### Data set of crystals that contain titanium with Fermi velocity and density of states near the Fermi level

Listed below are the Fermi velocity and density of states near the Fermi level of 12 crystals that contain titanium, as calculated with WC in FLEUR. These calculations start from structures that had already been relaxed with r2SCAN. Of the listed quantities, only the mean atomic mass is not a calculated result, since the formula fixes it.

| crystal | structure | mean atomic mass (u) | mean Fermi velocity (×10⁵ m/s) | DOS within 0.2 eV of the Fermi level (states/eV per atom) |
|---|---|---|---|---|
| TiNbCN | P4/mmm | 41.7 | 7.089 | 0.39 |
| HfTiN2 | R-3m | 63.6 | 6.403 | 0.40 |
| TiWSi2 | Pmm2 | 72.0 | 5.843 | 0.41 |
| TiVCN | P4/mmm | 31.2 | 4.774 | 0.52 |
| TiMoCN | P4/mmm | 42.5 | 5.951 | 0.53 |
| TiB | Cmcm | 29.3 | 3.681 | 0.54 |
| TiH2 | fluorite | 16.6 | 1.916 | 0.58 |
| TiAlWMo | P4mm | 88.7 | 2.855 | 0.58 |
| TiWC2 | Pmm2 | 63.9 | 2.646 | 0.83 |
| Ti2CuW | P4/mmm | 85.8 | 3.253 | 0.99 |
| TiPd | P4/nmm | 77.1 | 2.559 | 1.09 |
| TiPd | CsCl type | 77.1 | 3.556 | 1.56 |

On the whole, density of states near the Fermi level and Fermi velocity move in opposite directions: where the density of states near the Fermi level is higher, the Fermi velocity tends to be lower. Against this tendency, TiPd (CsCl type) has a higher density of states near the Fermi level than TiH2 (1.56 states/eV per atom against 0.58 states/eV per atom) but a higher Fermi velocity (3.556 ×10⁵ m/s against 1.916 ×10⁵ m/s). A mean density of states near the Fermi level of 0.46 states/eV per atom is found for the 4 crystals that contain nitrogen, and one of 0.82 states/eV per atom for all others. The highest density of states near the Fermi level in the table belongs to TiPd (CsCl type), at 1.56 states/eV per atom, and the lowest to TiNbCN, at 0.39 states/eV per atom. Calculations of this kind do not show whether all of these crystals can be made. Some of them exist only on paper.